What you see in the table are the minimum direct gaps of 7 crystals of space group P3m1 that contain nitrogen, calculated with LDA using CP2K. We took the structures as relaxed with PBEsol and did not relax them again. We didn't compute the mean atomic mass. It is set by the formula of each crystal.

| crystal | minimum direct gap (eV) | mean atomic mass (u) |
|---|---|---|
| ScGaN2 | 2.4 | 36 |
| YAlN2 | 2.4 | 36 |
| YScGaN3 | 1.7 | 41 |
| Y4AlGa3N8 | 1.3 | 44 |
| ScAl2In3N6 | 0.8 | 44 |
| GaInN2 | 0.3 | 53 |
| AlIn3N4 | 0.3 | 53 |

Averaged over the 3 crystals that contain indium, the minimum direct gap is 0.5 eV. Over the remaining crystals it is 1.9 eV. If you sort by minimum direct gap, the mean atomic mass tends to drop as you go along. It is a tendency, not a strict rule.